Table of density, effective hole mass, band gap and mean nearest-neighbour distance: crystals that contain yttrium

Using GPAW and LDA, the density, effective hole mass, band gap and mean nearest-neighbour distance were calculated for 17 crystals that contain yttrium. The results are tabulated below.

\begin{tabular}{lrrrr}
\hline
crystal & density (g/cm³) & hole mass (mₑ) & band gap (eV) & mean nearest-neighbour distance (Å) \\
\hline
Na2LiY3S6 (C2/m) & 3.5 & 0.6 & 1.951 & 2.706 \\
LiYS2 (R-3m) & 3.5 & 0.8 & 1.589 & 2.662 \\
Na3LuY2S6 (C2/m) & 4.1 & 0.5 & 1.971 & 2.700 \\
CsYS2 (R-3m) & 4.4 & 0.5 & 1.811 & 2.885 \\
Na3Lu2YS6 (C2/m) & 4.7 & 0.5 & 1.937 & 2.690 \\
YAlO3 (P3m1) & 4.8 & 1.3 & 3.097 & 1.953 \\
YScAlN3 (Imm2) & 5.0 & 0.4 & 0.421 & 2.135 \\
Y2CdSe4 (spinel) & 5.3 & 0.3 & 0.385 & 2.660 \\
Y2Se3 (P-3m1) & 5.5 & 0.2 & 0.931 & 2.793 \\
YInAg2Te4 (P222\_1) & 5.9 & 0.4 & 0.729 & 2.743 \\
LuY2ScO6 (P-6m2) & 6.1 & 1.1 & 2.988 & 2.105 \\
LaYAl2O6 (R32) & 6.1 & 1.0 & 4.542 & 1.968 \\
YTaSiGeO8 (I-4m2) & 6.2 & 2.4 & 3.557 & 1.768 \\
YTaO4 (I-4m2) & 6.5 & 2.8 & 2.578 & 1.991 \\
Y2Ni2SiTe (R3m) & 6.7 & 0.4 & 0.368 & 2.558 \\
LaYGa2O6 (I-42m) & 6.9 & 1.0 & 3.648 & 2.039 \\
YNiSb (half-Heusler) & 7.5 & 0.3 & 0.315 & 2.685 \\
\hline
\end{tabular}

Among the crystals listed, YTaO4 has the largest effective hole mass, at 2.8 mₑ, while Y2Se3 has the smallest, at 0.2 mₑ. The band gaps and effective hole masses broadly follow each other: where the band gap is larger, the effective hole mass is mostly larger too. The trend does not hold for LaYAl2O6 and YTaO4. Although the band gap of LaYAl2O6 is larger (4.542 eV compared with 2.578 eV), its effective hole mass of 1.0 mₑ is smaller than the 2.8 mₑ of YTaO4. For the 6 entries that contain oxygen, the effective hole mass averages 1.6 mₑ. The corresponding mean for the other entries is 0.4 mₑ. It is known that LDA usually gives band gaps smaller than those measured. It should be kept in mind that these calculations do not establish whether each crystal can be made. Some of the crystals exist only on paper.